## Band gaps of crystals of space group R-3

For 8 crystals of space group R-3, we calculated the band gaps with r2SCAN, running the unnamed code. Here is what came out. All geometries come from an earlier relaxation with PBE. The mean atomic mass is not a calculated result. It follows directly from the formula.

```
crystal    band gap (eV)  mean atomic mass (u)
Ge                  0.00                  72.6
HfPdO3              0.00                  66.6
La2AlFeO6           1.74                  45.7
Li2TaSbO6           3.46                  41.3
Li2TaAsO6           3.11                  36.6
Li2TaVO6            1.64                  34.2
NaNbO3              4.51                  32.8
Li2TaPO6            4.01                  32.2
```

Where the band gap is larger, the mean atomic mass is usually lower. The trend does not hold for Li2TaSbO6 compared with Li2TaVO6. With 3.46 eV against 1.64 eV, Li2TaSbO6 has the larger band gap, but its mean atomic mass of 41.3 u is higher than that of Li2TaVO6, which is 34.2 u. The series Li2TaPO6 4.01 eV, Li2TaAsO6 3.11 eV, Li2TaSbO6 3.46 eV changes one element down a group, but the band gap goes up at some steps and down at others.